Listed are 8 films with (11-20) faces that contain antimony with their electron affinity and minimum direct gap, as calculated with r2SCAN+D3(BJ) in VASP 6.6.1. The calculations use structures relaxed earlier with r2SCAN.

| crystal | crystal structure | film | electron affinity (eV) | minimum direct gap (eV) |
|---|---|---|---|---|
| CsSbF6(11-20) | R-3 | 3.8 Å | 3.3 | 6.5 |
| In2SbAs(11-20) | R3m | 4.5 Å | 3.6 | 1.8 |
| AlGaSbAs(11-20) | R3m | 4.2 Å | 3.6 | 1.9 |
| Al2SbP(11-20) | P3m1 | 18.4 Å | 3.8 | 1.1 |
| AlInSbP(11-20) | R3m | 8.5 Å | 3.9 | 1.5 |
| InBSb2(11-20) | P3m1 | 4.0 Å | 4.2 | 1.0 |
| Ga2InSbAs2(11-20) | P3m1 | 6.4 Å | 4.6 | 0.7 |
| GaInSbP(11-20) | P3m1 | 6.3 Å | 4.6 | 0.9 |

The largest minimum direct gap, 6.5 eV, belongs to CsSbF6(11-20), the smallest, 0.7 eV, to Ga2InSbAs2(11-20). In most cases the minimum direct gap is smaller where the electron affinity is larger. AlInSbP(11-20) departs from this: its electron affinity is larger than that of Al2SbP(11-20) (3.9 eV against 3.8 eV), yet its minimum direct gap is larger (1.5 eV against 1.1 eV). For the 5 crystals that contain indium, the mean minimum direct gap is 1.2 eV, against 3.2 eV for the others.